## Crystals that contain gallium and their elastic constant C12 and formation energy

Here we compare 15 crystals that contain gallium. For each, the table gives the elastic constant C12 and formation energy. These were calculated with PBEsol, using CP2K 2026.2.

```
crystal,C12 (GPa),formation energy (eV/atom)
Al2GaInO6 (P-3m1),168.1,-2.33
YAlGa2N4 (P-42m),135.4,-0.94
GaN (wurtzite),124.9,-0.59
Li2GaPt (F-43m),83.7,-0.63
AlGaS3 (R-3),76.6,-0.87
GaInN2 (P4/mmm),70.8,0.10
AlGaSe3 (R-3),61.8,-0.59
GaAs (zinc blende),47.4,-0.31
GaBAsP (R3m),47.4,-0.11
GaAs (wurtzite),42.5,-0.29
AlGa4As5 (I-4),39.2,-0.32
GaTlAsP (R3m),38.4,-0.06
GaB2PN2 (I-4m2),36.6,-0.39
Ca3Ga (Fm-3m),20.6,-0.11
Sr3Ga (Fm-3m),14.6,0.01
```

Crystals with a higher elastic constant C12 mostly have a lower formation energy. This is a tendency, not a strict rule. An exception appears with GaInN2 and GaB2PN2. Of the two, GaInN2 has the higher elastic constant C12: 70.8 GPa versus 36.6 GPa. Its formation energy, however, is higher: 0.10 eV/atom versus -0.39 eV/atom. The highest elastic constant C12 in the table is that of Al2GaInO6. The lowest is that of Sr3Ga.